For 9 crystals that contain potassium, the band gaps were calculated with vdW-DF-cx in VASP 6.6.1, and the results are collected in the following table. Prior to these calculations, the structures had been relaxed with PBE. It should be borne in mind that the mean atomic mass is determined by the chemical formula alone and was not calculated.

\begin{tabular}{lrrr}
\hline
crystal & structure & band gap (eV) & mean atomic mass (u) \\
\hline
K4NaCl5 & C2/m & 5.123 & 35.7 \\
KCaCO3F & P-6m2 & 4.426 & 22.6 \\
KSrCO3F & P-6m2 & 4.154 & 29.4 \\
KPbCO3F & P-6m2 & 3.245 & 46.5 \\
KCdCO3F & P-6m2 & 1.746 & 32.9 \\
K2TaNbO6 & Fm-3m & 1.727 & 44.8 \\
KHgBr3 & R-3c & 0.189 & 95.9 \\
KLiBr3 & R-3c & 0.000 & 57.1 \\
K2ReCl2F4 & P4/mmm & 0.000 & 45.7 \\
\hline
\end{tabular}

In general, a larger band gap is accompanied by a lower mean atomic mass, although the relation is not strict. The tendency does not hold for K4NaCl5 and KSrCO3F. Here K4NaCl5 has the larger band gap (5.123 eV, against 4.154 eV for KSrCO3F), but its mean atomic mass, 35.7 u, is higher than the 29.4 u found for KSrCO3F. Averaged over the 4 crystals that contain carbon, the band gap amounts to 3.393 eV. For the rest of the table the corresponding mean is 1.408 eV.